**Point defects in crystals that contain tellurium compared by maximum atomic spin moment and maximum gap near the Fermi level**

The table below lists the maximum atomic spin moment and maximum gap near the Fermi level of 8 point defects in crystals that contain tellurium. I calculate all values with mBJ in VASP. The structures come from an earlier relaxation with r2SCAN, not with the method used here.

| crystal | crystal structure | defect | max. spin moment of an atom (μB) | max. gap near the Fermi level (eV) |
|---|---|---|---|---|
| PbTe | rock salt | Mo-doped, cell of 32 atoms | 3.043 | 0.450 |
| MgCd2Te2Se | P3m1 | Bi-doped, cell of 24 atoms | 0.494 | 0.527 |
| LiGaTe2 | I-42d | Ge-doped, cell of 40 atoms | 0.143 | 1.112 |
| CaTe2 | Pa-3 | As-doped, cell of 24 atoms | 0.325 | 1.416 |
| KInTe2 | I4/mcm | K-on-In antisite, cell of 32 atoms | 0.192 | 1.479 |
| Mg2TeSe | Pmn2_1 | Sb-doped, cell of 32 atoms | 0.285 | 1.763 |
| MgTe | wurtzite | In-doped, cell of 36 atoms | 0.274 | 1.903 |
| BeTeO4 | I-4 | B-doped, cell of 30 atoms | 0.036 | 4.554 |

The maximum gap near the Fermi level and the maximum atomic spin moment mostly run against each other. A larger maximum gap near the Fermi level usually comes with a smaller maximum atomic spin moment. Sb-doped Mg2TeSe and Ge-doped LiGaTe2 go against this: Sb-doped Mg2TeSe has the larger maximum gap near the Fermi level (1.763 eV against 1.112 eV), yet its maximum atomic spin moment is larger, 0.285 μB against 0.143 μB. The maximum gap near the Fermi level ranges from 0.450 eV for Mo-doped PbTe up to 4.554 eV for B-doped BeTeO4.